This table summarizes ionisation energy, minimum direct gap and electron affinity of 6 sheets that contain molybdenum, as computed at the PBE level with GPAW. Before the present calculations, each structure was relaxed with rev-vdW-DF2.

```
crystal      form  ionisation energy (eV)  minimum direct gap (eV)  electron affinity (eV)
MoO3     2 layers                   8.437                    2.516                    6.79
WMoO6    2 layers                   8.130                    2.073                    7.01
MoS2     2 layers                   5.521                    1.693                    4.23
MoSe2    2 layers                   5.138                    1.452                    3.96
MoTe2    4 layers                   4.744                    1.009                    3.93
WMoTe4   2 layers                   4.729                    1.017                    3.74
```

The data show a tendency for electron affinity to be larger where ionisation energy is higher. For MoO3 and WMoO6, the trend is reversed: 8.437 eV against 8.130 eV in ionisation energy, but 6.79 eV against 7.01 eV in electron affinity, so the electron affinity of MoO3 is smaller. With 8.437 eV, the ionisation energy of MoO3 is the highest in the set. At the other end, WMoTe4 has 4.729 eV.